This table covers 18 point defects in crystals that contain aluminium. Their density of states near the Fermi level and change in volume per atom come from PBEsol calculations run in the unnamed code.

| crystal | crystal structure | defect | DOS within 0.4 eV of the Fermi level (states/eV per atom) | change in volume (%) |
|---|---|---|---|---|
| AlRu | CsCl type | Pb-doped, cell of 32 atoms | 0.635 | 2.569 |
| Al2NiO4 | spinel | Sn-doped, cell of 56 atoms | 0.420 | 2.010 |
| AlAs | rock salt | Hg-doped, cell of 32 atoms | 0.400 | 1.566 |
| Al3Ni | Cmmm | 12.5% Pd | 0.419 | 0.993 |
| Ti3Ta3Al2C4 | P3m1 | 8.33% Ag | 0.364 | 0.507 |
| Al5Cu3Ru2 | C2/m | 20% Ge | 0.294 | 0.461 |
| ThAl4C4 | I4/m | Zn-doped, cell of 27 atoms | 0.263 | 0.320 |
| Al2WMo5 | P-4m2 | Ti-doped, cell of 32 atoms | 0.423 | 0.090 |
| Al3Ru2 | I4/mmm | Ga-doped, cell of 45 atoms | 0.332 | 0.015 |
| Al5Mo | R-3c | W-doped, cell of 48 atoms | 0.259 | -0.014 |
| AlCo | CsCl type | Zn-doped, cell of 32 atoms | 0.445 | -0.026 |
| Al12CuRu | Amm2 | Zn-doped, cell of 56 atoms | 0.401 | -0.029 |
| Mn2Al | I4/mmm | Co-doped, cell of 27 atoms | 0.841 | -0.127 |
| Al5Ni2Cu3 | Cm | 25% Co | 0.326 | -0.158 |
| MnAl2FeRh4 | P4/mmm | Co-doped, cell of 32 atoms | 0.611 | -0.528 |
| Ti5Al2C3 | R-3m | Ge-doped, cell of 40 atoms | 0.336 | -0.564 |
| ZrAl3 | I4/mmm | 12.5% W | 0.305 | -1.840 |
| Zr5Al2C3 | R-3m | 20% Ta | 0.350 | -3.368 |

At 2.569 %, the change in volume per atom of Pb-doped AlRu is the largest in the set, and at -3.368 %, that of Zr5Al2C3 with 20% Ta is the smallest. Across the table, the density of states near the Fermi level says little about the change in volume per atom.